# Volume per atom and density for a set of crystals of space group Pm-3m

Using LAMMPS with rigid-ion Morse, volume per atom and density were computed for 7 crystals of space group Pm-3m, and these values make up the table below. Mean atomic masses need no calculation of this kind, since they follow from the formula.

| crystal | volume per atom (Å³) | density (g/cm³) | mean atomic mass (u) |
|---|---|---|---|
| Ca3MgO4 | 12.9 | 3.366 | 26.07 |
| CaMg3O4 | 10.9 | 3.370 | 22.12 |
| Sr3MgO4 | 15.6 | 4.662 | 43.90 |
| Ba3MgO4 | 18.9 | 5.497 | 62.54 |
| Ba3SrO4 | 19.9 | 5.864 | 70.45 |
| MgZn3O4 | 9.2 | 6.438 | 35.56 |
| Ba7CaSn8O24 | 13.9 | 6.973 | 58.38 |

The volume per atom ranges from 9.2 Å³ for MgZn3O4 up to 19.9 Å³ for Ba3SrO4. Mean atomic mass and volume per atom tend to move together here, a higher mean atomic mass mostly coming with a larger volume per atom. Against the tendency, MgZn3O4 combines a higher mean atomic mass than Ca3MgO4 (35.56 u against 26.07 u) with a volume per atom that is smaller (9.2 Å³ against 12.9 Å³). Going down a group for a single element gives the series Ca3MgO4 12.9 Å³, Sr3MgO4 15.6 Å³, Ba3MgO4 18.9 Å³, along which the volume per atom increases at every step. Among the crystals, 3 contain barium. Their mean volume per atom is 17.6 Å³, while that of the others is 12.2 Å³.